This page collects calculated density, mean nearest-neighbour distance and band gap for 13 crystals of space group Cm. The calculations used HSE06 as implemented in the unnamed plane-wave code. Mean atomic masses come directly from the formulas, not from the calculations.

\begin{tabular}{lrrrr}
\hline
crystal & density (g/cm³) & mean nearest-neighbour distance (Å) & band gap (eV) & mean atomic mass (u) \\
\hline
Cu2GeSe3 & 5.5 & 2.369 & 0.00 & 72.77 \\
CaCu2SnSe3S & 4.6 & 2.454 & 1.60 & 69.36 \\
Ga3BP3N & 4.3 & 1.991 & 0.29 & 40.86 \\
TaAg2Pt2 & 16.1 & 2.732 & 0.00 & 157.37 \\
Ga2In2Te5S & 5.2 & 2.600 & 0.66 & 103.91 \\
Ga3BAs3N & 5.4 & 2.039 & 0.00 & 57.34 \\
Ga3BSb3N & 5.7 & 2.136 & 0.00 & 74.91 \\
AlGa2Cd3Bi3Te3 & 6.2 & 2.739 & 0.00 & 126.12 \\
Sc2GeSnO7 & 4.4 & 1.869 & 5.42 & 35.75 \\
Zn3Al3Sb2AsSe3 & 4.6 & 2.486 & 1.41 & 69.37 \\
ScZnCuSe3 & 4.7 & 2.472 & 2.24 & 68.47 \\
ZrTaV4 & 8.5 & 2.554 & 0.00 & 79.32 \\
Ba2Sr2CaO5 & 5.2 & 2.500 & 3.88 & 57.00 \\
\hline
\end{tabular}

The band gap mostly runs against the density. A crystal whose density is higher usually has a smaller band gap. Compare Ba2Sr2CaO5 and Ga3BP3N: the density of Ba2Sr2CaO5 is higher (5.2 g/cm³ against 4.3 g/cm³), while its band gap of 3.88 eV is larger than the 0.29 eV of Ga3BP3N. Crystals that contain gallium (5 of them) average 0.19 eV in band gap, compared with 1.82 eV for the remaining entries.